**A table of work function, density of states near the Fermi level and mean nearest-neighbour distance for films that contain aluminium**

I ran PBEsol calculations in the unnamed plane-wave code for 11 films that contain aluminium, and the table below gives the work function, density of states near the Fermi level and mean nearest-neighbour distance that came out of them.

| crystal | crystal structure | film | work function (eV) | DOS within 0.2 eV of the Fermi level (states/eV per atom) | mean nearest-neighbour distance (Å) |
|---|---|---|---|---|---|
| AlGaNi4Re2(100) | C2/m | 3.5 Å | 4.77 | 1.40 | 2.37 |
| Ti3Al2Mo(10-10) | P-3m1 | 7.7 Å | 3.98 | 0.96 | 2.64 |
| TaNbAl6(010) | C2/m | 7.7 Å | 4.40 | 0.57 | 2.69 |
| Ti2AlO5(001) | Cmcm | 19.3 Å | 3.05 | 0.54 | 1.87 |
| AlCo(001) | C2/m | 11.6 Å | 4.45 | 0.86 | 2.44 |
| AlPd16Si(001) | – | 8 Å, Si at the surface | 5.10 | 1.22 | 2.55 |
| Al4GaCo5(110) | P4/mmm | 6.0 Å | 4.93 | 0.91 | 2.41 |
| Al3Cu2(010) | C2/m | 8.7 Å | 4.17 | 0.36 | 2.51 |
| Al3Ru4Mo(100) | I4/mmm | 4.2 Å | 4.85 | 1.30 | 2.52 |
| TiAlAg2(110) | P4/mmm | 4.2 Å | 4.30 | 0.83 | 2.66 |
| LiAlSi(001) | P4/nmm | 19.9 Å | 3.15 | 0.17 | 2.61 |

- Sorting the table by mean nearest-neighbour distance does not bring the density of states near the Fermi level into any recognisable order.
- Al3Cu2(010) and Al3Ru4Mo(100) have nearly the same mean nearest-neighbour distance, 2.51 Å and 2.52 Å, yet their densities of states near the Fermi level differ clearly, at 0.36 states/eV per atom and 1.30 states/eV per atom.
- Of all the crystals in the table, TaNbAl6(010) has the largest mean nearest-neighbour distance, at 2.69 Å, while Ti2AlO5(001) has the smallest, at 1.87 Å.